Minimum optical phonon frequency, maximum zone-centre phonon frequency without LO shift and mean nearest-neighbour distance of crystals with the cubic perovskite structure

For 7 crystals with the cubic perovskite structure, the table gives the minimum optical phonon frequency, maximum zone-centre phonon frequency without LO shift and mean nearest-neighbour distance as calculated with PET-OMAD-S in UPET 0.3.1.

| crystal | min. optical phonon at Γ (cm⁻¹) | max. phonon at Γ, no LO shift (cm⁻¹) | mean nearest-neighbour distance (Å) |
|---|---|---|---|
| MgTlH3 | 87 | 1169.14 | 2.152 |
| MoPbO3 | 32 | 560.37 | 2.153 |
| KNbO3 | -169 | 472.24 | 2.159 |
| NaZnF3 | -79 | 469.51 | 2.162 |
| CsBiO3 | 90 | 417.91 | 2.338 |
| KZnF3 | 115 | 414.97 | 2.195 |
| RbZnF3 | 116 | 371.30 | 2.224 |

The table places CsBiO3 at one end of the mean nearest-neighbour distance range, with 2.338 Å, and MgTlH3 at the other, with 2.152 Å. Crystals with a higher maximum zone-centre phonon frequency without LO shift mostly have a smaller mean nearest-neighbour distance. One departure is seen for CsBiO3, whose maximum zone-centre phonon frequency without LO shift of 417.91 cm⁻¹ is higher than the 414.97 cm⁻¹ of KZnF3, while its mean nearest-neighbour distance of 2.338 Å is larger than the 2.195 Å of KZnF3. Negative frequencies in the table mark imaginary modes. When one appears, the structure is not stable as given.